## Calculated mean nearest-neighbour distances of crystals that contain selenium

Listed here are 8 crystals that contain selenium together with their mean nearest-neighbour distances, which were computed with rev-vdW-DF2 using VASP 6.6.1. Unlike the other columns, the mean atomic mass is derived from the formula rather than calculated.

| crystal | mean atomic mass (u) | mean nearest-neighbour distance (Å) |
|---|---|---|
| WMo3Te4Se4 (Pm) | 108.16 | 2.6054 |
| ZrReSe2S2 (P-6m2) | 83.25 | 2.5510 |
| TiNbW2Se8 (Pmm2) | 95.02 | 2.5521 |
| Ge3Te2Se2S2 (C2/m) | 77.24 | 2.5325 |
| Zn2TeSe (R3m) | 84.33 | 2.5169 |
| SbAs3Te4Se2 (Pm) | 101.49 | 2.8374 |
| GeSnSe4 (P-3m1) | 84.54 | 2.6743 |
| PtSn4Se10 (P-3m1) | 97.31 | 2.7062 |

Among the entries, SbAs3Te4Se2 has the largest mean nearest-neighbour distance at 2.8374 Å, while Zn2TeSe has the smallest, at 2.5169 Å. In general, a higher mean atomic mass goes along with a larger mean nearest-neighbour distance in this set. The tendency does not hold for every pair. WMo3Te4Se4 has the higher mean atomic mass (108.16 u against 97.31 u for PtSn4Se10), yet its mean nearest-neighbour distance of 2.6054 Å is smaller than that of PtSn4Se10, at 2.7062 Å.